The density, volume per atom and lattice parameter c of crystals of space group Cmc2_1 that contain oxygen

The density, volume per atom and lattice parameter c of 12 crystals of space group Cmc2_1 that contain oxygen are listed below. They were computed with UPET, using PET-OMAD-S. The mean atomic mass in the table was not calculated. It is taken from the formula.

```
crystal   density (g/cm³)  volume per atom (Å³)  mean atomic mass (u)  c (Å)
Si2P2O               2.45                 18.15                  26.8   5.83
Li2SiO3              2.54                  9.81                  15.0   4.67
Al2O3                2.54                 13.33                  20.4   4.94
Na2SiO3              2.61                 12.96                  20.3   4.83
Si2N2O               2.77                 12.00                  20.0   4.87
Ti2N2O               2.86                 16.23                  27.9   5.38
Si2As2O              3.76                 19.63                  44.4   6.02
Ga2O3                4.32                 14.40                  37.5   5.09
Ge2N2O               4.55                 13.82                  37.9   5.12
Cu2SiO3              4.76                 11.82                  33.9   5.02
Sr2Nb2O7             5.21                 13.71                  43.0   5.70
LaTaO4               7.53                 14.10                  64.0   5.63
```

The volume per atom and the lattice parameter c tend to rise together. Where the volume per atom is larger, the lattice parameter c is mostly larger too. Compare Ga2O3 with Sr2Nb2O7. The volume per atom is larger for Ga2O3 (14.40 Å³) than for Sr2Nb2O7 (13.71 Å³). Still, the lattice parameter c of Ga2O3 is smaller, at 5.09 Å against 5.70 Å. The volume per atom is largest for Si2As2O, with 19.63 Å³. It is smallest for Li2SiO3, with 9.81 Å³. Consider Si2N2O 12.00 Å³, Si2P2O 18.15 Å³, Si2As2O 19.63 Å³. Only one element changes, going down its group. The volume per atom grows each time.